## Density of states near the Fermi level and formation energy of crystals that contain cadmium

Values of density of states near the Fermi level and formation energy for 9 crystals that contain cadmium. They were calculated in VASP with rVV10. The mean atomic mass is given for reference. It follows directly from the formula.

| crystal | structure | DOS within 0.2 eV of the Fermi level (states/eV per atom) | formation energy (eV/atom) | mean atomic mass (u) |
|---|---|---|---|---|
| CdPtSb3 | I4mm | 0.507 | 0.082 | 134.6 |
| CdSnTe2 | P4mm | 0.392 | -0.056 | 121.6 |
| CdPbSe2 | P4/mmm | 0.194 | -0.481 | 119.4 |
| CdSnTeSe | R3m | 0.150 | -0.368 | 109.4 |
| Cd3SnTe2Se2 | Pm | 0.277 | -0.367 | 108.6 |
| CdSnTeSe2 | R3m | 0.465 | -0.260 | 103.3 |
| CdFeBr4 | C2/m | 0.581 | -0.874 | 81.3 |
| HfCdCu2O4 | P4mm | 0.210 | -1.359 | 60.2 |
| CdCu2SnO4 | P4mm | 0.311 | -0.808 | 52.8 |

The formation energy of CdPtSb3 is 0.082 eV/atom, the highest here. The formation energy of HfCdCu2O4 is -1.359 eV/atom, the lowest here. There is a tendency here. Crystals with a higher mean atomic mass usually have a higher formation energy. An example that breaks the trend is CdPbSe2, whose mean atomic mass of 119.4 u is higher than the 103.3 u of CdSnTeSe2, but whose formation energy of -0.481 eV/atom is lower than the -0.260 eV/atom of CdSnTeSe2. Mean formation energy: -0.263 eV/atom for the 4 crystals that contain tellurium, -0.688 eV/atom for the rest.